**A look at outward shift of the neighbours, defect formation energy and maximum shift of a host atom in point defects in crystals that contain germanium**

The table below lists the outward shift of the neighbours, defect formation energy and maximum shift of a host atom of 14 point defects in crystals that contain germanium, all calculated with PBE in GPAW 26.7.0.

```json
[
  {"crystal": "Si3Ge4C", "crystal structure": "P3m1", "defect": "Ge-on-Si antisite (site 3 of 3), cell of 32 atoms", "mean outward shift of neighbours (Å)": 0.035, "defect formation energy (eV)": 0.1, "max. shift of a host atom (Å)": 0.0},
  {"crystal": "Ge2Sn2Se3S", "crystal structure": "R3m", "defect": "Sn-on-S antisite, cell of 32 atoms", "mean outward shift of neighbours (Å)": 0.028, "defect formation energy (eV)": 2.0, "max. shift of a host atom (Å)": 0.2},
  {"crystal": "Ga3Ge2", "crystal structure": "R-3m", "defect": "Ge-on-Ga antisite (next to 9 Ga and 3 Ge), cell of 35 atoms", "mean outward shift of neighbours (Å)": -0.002, "defect formation energy (eV)": 0.0, "max. shift of a host atom (Å)": 0.0},
  {"crystal": "Si5Ge", "crystal structure": "P2/m", "defect": "Si-on-Ge antisite, cell of 24 atoms", "mean outward shift of neighbours (Å)": -0.037, "defect formation energy (eV)": 0.0, "max. shift of a host atom (Å)": 0.0},
  {"crystal": "SiGeO4", "crystal structure": "Cmmm", "defect": "O vacancy (next to 2 Ge and 1 Si), cell of 23 atoms", "mean outward shift of neighbours (Å)": -0.067, "defect formation energy (eV)": 4.3, "max. shift of a host atom (Å)": 0.2},
  {"crystal": "Si3Ge3N8", "crystal structure": "Imm2", "defect": "Si-on-Ge antisite (4-fold site), cell of 28 atoms", "mean outward shift of neighbours (Å)": -0.076, "defect formation energy (eV)": -1.8, "max. shift of a host atom (Å)": 0.1},
  {"crystal": "MgGeP2", "crystal structure": "I-42d", "defect": "Mg vacancy, cell of 31 atoms", "mean outward shift of neighbours (Å)": -0.120, "defect formation energy (eV)": 3.7, "max. shift of a host atom (Å)": 0.1},
  {"crystal": "Si3Ge", "crystal structure": "R-3m", "defect": "Ge vacancy, cell of 31 atoms", "mean outward shift of neighbours (Å)": -0.136, "defect formation energy (eV)": 3.2, "max. shift of a host atom (Å)": 0.2},
  {"crystal": "SiGe3", "crystal structure": "P-4m2", "defect": "Ge vacancy (next to 2 Ge and 2 Si), cell of 31 atoms", "mean outward shift of neighbours (Å)": -0.202, "defect formation energy (eV)": 3.1, "max. shift of a host atom (Å)": 0.4},
  {"crystal": "Si5Ge3C2", "crystal structure": "C2", "defect": "Si vacancy (site 2 of 3), cell of 29 atoms", "mean outward shift of neighbours (Å)": -0.248, "defect formation energy (eV)": 1.9, "max. shift of a host atom (Å)": 0.4},
  {"crystal": "Si2Ge3Sn", "crystal structure": "Imm2", "defect": "Ge vacancy (next to 2 Ge and 2 Si), cell of 29 atoms", "mean outward shift of neighbours (Å)": -0.293, "defect formation energy (eV)": 2.7, "max. shift of a host atom (Å)": 0.5},
  {"crystal": "SiGe7", "crystal structure": "P-42m", "defect": "Si vacancy, −1.5% biaxial strain in the (001) plane, cell of 31 atoms", "mean outward shift of neighbours (Å)": -0.335, "defect formation energy (eV)": 2.3, "max. shift of a host atom (Å)": 0.4},
  {"crystal": "SiGe6Sn3", "crystal structure": "R3m", "defect": "Sn vacancy (site 2 of 3), cell of 29 atoms", "mean outward shift of neighbours (Å)": -0.475, "defect formation energy (eV)": 1.8, "max. shift of a host atom (Å)": 0.5},
  {"crystal": "Ge5Sn3", "crystal structure": "P3m1", "defect": "Sn vacancy (next to 3 Ge and 1 Sn), cell of 31 atoms", "mean outward shift of neighbours (Å)": -0.698, "defect formation energy (eV)": 0.5, "max. shift of a host atom (Å)": 2.2}
]
```

The Ge-on-Si antisite in Si3Ge4C tops the list for outward shift of the neighbours with 0.035 Å, while the Sn vacancy in Ge5Sn3 comes last with −0.698 Å. By and large, the larger the maximum shift of a host atom, the smaller the outward shift of the neighbours. Not every pair fits. With a maximum shift of a host atom of 0.2 Å, the Sn-on-S antisite in Ge2Sn2Se3S is ahead of the Si-on-Ge antisite in Si3Ge3N8 at 0.1 Å, but its outward shift of the neighbours of 0.028 Å is larger than the −0.076 Å of the Si-on-Ge antisite in Si3Ge3N8.

All defects here are neutral, and their energies refer to atoms exchanged with the pure elements.